Table of minimum direct gap, effective electron mass and effective hole mass for crystals of space group P3m1

I ran PBE+rVV10L calculations in VASP 6.6.1 on 6 crystals of space group P3m1 to get their minimum direct gap, effective electron mass and effective hole mass. The table gives the results. The geometries come from an earlier relaxation with PBEsol. The mean atomic mass is not a result of the calculations. It follows directly from the formula.

| crystal | mean atomic mass (u) | minimum direct gap (eV) | electron mass (mₑ) | hole mass (mₑ) |
|---|---|---|---|---|
| Si5SnC6 | 28 | 2.298 | 0.41 | 0.61 |
| HfSi5C6 | 33 | 1.195 | 0.92 | 0.81 |
| Pb2SeS | 131 | 1.102 | 0.28 | 0.24 |
| MgCd5Se3S3 | 77 | 0.740 | 0.10 | 0.31 |
| BeCd5Se3S3 | 75 | 0.645 | 0.11 | 0.31 |
| ZnCd5Se3S3 | 80 | 0.618 | 0.09 | 0.28 |

As a rule, a larger effective electron mass goes with a larger minimum direct gap in this table. Compare HfSi5C6 with Si5SnC6: the first has the larger effective electron mass (0.92 mₑ against 0.41 mₑ) and still the smaller minimum direct gap (1.195 eV against 2.298 eV). The 3 crystals that contain cadmium have a mean minimum direct gap of 0.668 eV, the others one of 1.532 eV.